**Computed density, Debye temperature and estimated Vickers hardness of crystals of three elements**

I calculated the density, Debye temperature and estimated Vickers hardness of 13 crystals of three elements with PET-OMAD-S in UPET, and the results are in the table below.

| crystal | structure | density (g/cm³) | elastic Debye temperature (K) | estimated Vickers hardness (GPa) |
|---|---|---|---|---|
| GaAl3N4 | I-42m | 4.0 | 788 | 16.7 |
| B4SbAs3 | P-43m | 5.5 | 557 | 14.4 |
| AlB4As5 | Imm2 | 4.9 | 545 | 12.3 |
| Ga4InN5 | R3m | 6.3 | 528 | 12.8 |
| Si5Ge2C | P-42m | 3.5 | 481 | 7.5 |
| AlIn5N6 | P3m1 | 6.5 | 391 | 8.0 |
| Ga3As2N | I-4m2 | 5.6 | 359 | 6.9 |
| GaAl3As4 | I-42m | 4.1 | 350 | 5.5 |
| AlGa2As3 | Cmc2_1 | 4.8 | 322 | 5.5 |
| In3BAs4 | P-43m | 5.7 | 274 | 4.9 |
| SiGe7Sn4 | P3m1 | 5.3 | 253 | 4.1 |
| AlIn3As4 | P-43m | 5.2 | 252 | 4.0 |
| Ga2In5Sb7 | R3m | 5.7 | 201 | 3.2 |

There is a general tendency for the Debye temperature and the estimated Vickers hardness to rise together, though not in every case. AlB4As5 and Ga4InN5 go against this. The Debye temperature of AlB4As5 is higher (545 K against 528 K), but its estimated Vickers hardness is lower than that of Ga4InN5 (12.3 GPa against 12.8 GPa). The lowest Debye temperature belongs to Ga2In5Sb7, at 201 K. The highest belongs to GaAl3N4, at 788 K.